Calculated values of electron affinity, ionisation energy and band gap for sheets that contain chlorine

The following table holds the electron affinity, ionisation energy and band gap of 6 sheets that contain chlorine. Each value was obtained from an HSEsol calculation in VASP. Before these calculations, the structures were relaxed with PBE+D3(BJ).

```
crystal                    form  electron affinity (eV)  ionisation energy (eV)  band gap (eV)
MgCl2      parallel, Cl over Cl                     2.0                     9.2          7.223
CdHgCl4                2 layers                     4.8                     8.6          3.756
NaBiCl4                2 layers                     4.7                     8.3          3.637
TiCdCl6                2 layers                     5.5                     8.7          3.266
ZrNCl                  2 layers                     4.5                     7.3          2.807
ZrTiN2Cl2          single layer                     5.3                     7.4          2.124
```

- Where the band gap is larger, the ionisation energy is usually higher too.
- The tendency does not hold for CdHgCl4 and TiCdCl6. Although the band gap is larger for CdHgCl4, at 3.756 eV compared with 3.266 eV, its ionisation energy of 8.6 eV is lower than the 8.7 eV of TiCdCl6.
- The ionisation energy is highest for MgCl2 (9.2 eV). It is lowest for ZrNCl (7.3 eV).